The table lists the densities of 8 crystals of three elements, as calculated with PBEsol in ABINIT 10.8.3. Unlike the other values, the mean atomic mass is obtained from the formula alone.

\begin{tabular}{lrrr}
\hline
crystal & structure & mean atomic mass (u) & density (g/cm³) \\
\hline
ZrHf3N4 & P4/mmm & 85 & 12.346 \\
TaRuSb & half-Heusler & 135 & 11.668 \\
Hf3TiO8 & Immm & 59 & 8.326 \\
HfSiS & P4/nmm & 80 & 8.165 \\
NaRhO2 & R-3m & 39 & 6.121 \\
In2BrF & P4/mmm & 82 & 4.715 \\
ScAlN2 & P-3m1 & 25 & 4.267 \\
Si5Sn2C & Cmm2 & 49 & 4.003 \\
\hline
\end{tabular}

Among the crystals listed, the density is highest for ZrHf3N4 at 12.346 g/cm³ and lowest for Si5Sn2C at 4.003 g/cm³. A tendency is seen for the density to be higher in crystals whose mean atomic mass is higher. This does not hold for In2BrF and Hf3TiO8. The mean atomic mass of In2BrF is higher, 82 u against 59 u, while its density is lower, 4.715 g/cm³ against 8.326 g/cm³. In2BrF is less dense than Hf3TiO8 even though its atoms are heavier. This is explained by the volume per atom, which is 28.93 Å³ for In2BrF and 11.82 Å³ for Hf3TiO8. Averaged over the 3 crystals that contain hafnium, the density is 9.612 g/cm³. Over the other crystals it is 6.155 g/cm³.